**Density and mean nearest-neighbour distance across crystals of three elements**

Below are SevenNet-l3i5 values of density and mean nearest-neighbour distance for 11 crystals of three elements, obtained with SevenNet 0.13.0. The mean atomic mass requires no calculation beyond the formula.

```
crystal           mean atomic mass (u)  density (g/cm³)  mean nearest-neighbour distance (Å)
CaCdF4 (Cmmm)                       38              3.9                                 2.26
Sc3AlN4 (Pm-3m)                     27              4.1                                 2.22
ScAgF4 (R-3m)                       38              4.6                                 2.18
CdPtCl6 (R-3)                       65              4.6                                 2.40
SiGeSn2 (P3m1)                      85              5.0                                 2.60
Zr2MoN3 (P-3m1)                     53              7.6                                 2.25
SrHg2As2 (P-3m1)                   128              7.8                                 2.84
Hf3Co2Si3 (Cmcm)                    92             10.1                                 2.45
Cu5AuSn2 (Pmm2)                     94             10.1                                 2.67
LiTlRu2 (I4/mmm)                   103             11.0                                 2.67
Ta6Si2B (P-62m)                    128             13.5                                 2.57
```

SrHg2As2 has the largest mean nearest-neighbour distance (2.84 Å), ScAgF4 the smallest (2.18 Å). Where the mean nearest-neighbour distance is larger, the mean atomic mass is usually higher too. An exception is Cu5AuSn2: its mean nearest-neighbour distance is larger than that of Ta6Si2B (2.67 Å against 2.57 Å), yet its mean atomic mass is lower (94 u against 128 u).